The following table gives the distance to the site's neighbours and change in volume per atom for 9 antimony-doped crystals. The values are results of PBEsol calculations run in GPAW.

```
crystal     crystal structure                                                              defect  mean distance to neighbours (Å)  change in volume (%)
SnPb3Te4               P4/mmm                                          Sb-doped, cell of 32 atoms                            3.127                -0.663
CdCu2SnSe4              I-42m                                          Sb-doped, cell of 32 atoms                            2.670                 0.616
NaS                  P6_3/mmc  Sb-doped, +1% biaxial strain in the (0001) plane, cell of 32 atoms                            2.500                 1.500
Si7Ge5                     Cm                                          Sb-doped, cell of 24 atoms                            2.581                 1.638
W2MoSi6                  C222                                          Sb-doped, cell of 36 atoms                            2.713                 2.074
ZrHfGe2O8               I-4m2                                          Sb-doped, cell of 36 atoms                            1.933                 2.285
SiGe6                      Cm                                          Sb-doped, cell of 28 atoms                            2.629                 2.782
Si3GeSnC3                P3m1                                          Sb-doped, cell of 32 atoms                            2.234                 2.834
SiGe3Sn2N8                 Cm                                          Sb-doped, cell of 28 atoms                            2.094                 3.471
```

Among the entries, Sb-doped SiGe3Sn2N8 has the largest change in volume per atom, at 3.471 %, and Sb-doped SnPb3Te4 has the smallest change in volume per atom, at -0.663 %. As a rule, though not without exceptions, a larger change in volume per atom is accompanied by a smaller distance to the site's neighbours. A counterexample is provided by Sb-doped W2MoSi6 and Sb-doped NaS. The former has the larger change in volume per atom, 2.074 % as opposed to 1.500 %, but the larger distance to the site's neighbours, 2.713 Å as opposed to 2.500 Å. Averaged over the 5 crystals that contain germanium, the change in volume per atom is 2.602 %. The average for the other crystals is 0.882 %.